**Crystals that contain silicon: calculated mean nearest-neighbour distance and maximum zone-centre phonon frequency without LO shift**

The table lists the mean nearest-neighbour distance and maximum zone-centre phonon frequency without LO shift of 6 crystals that contain silicon, calculated with LAK in VASP 6.6.1.

```
crystal     structure  mean nearest-neighbour distance (Å)  max. phonon at Γ, no LO shift (cm⁻¹)
HfPtSi   half-Heusler                               2.6407                                256.05
HfNiSi   half-Heusler                               2.5123                                303.97
SiGe      zinc blende                               2.4322                                411.85
CoSi2        fluorite                               2.3141                                355.79
HfSiC2          P-4m2                               2.0068                                771.35
SnSiO4          F-43m                               1.6581                               1119.23
```

The maximum zone-centre phonon frequency without LO shift mostly decreases as the mean nearest-neighbour distance increases. SiGe departs from this trend. Its mean nearest-neighbour distance is larger than that of CoSi2 (2.4322 Å against 2.3141 Å), yet its maximum zone-centre phonon frequency without LO shift is higher (411.85 cm⁻¹ against 355.79 cm⁻¹). Values of the mean nearest-neighbour distance lie between 1.6581 Å, for SnSiO4, and 2.6407 Å, for HfPtSi.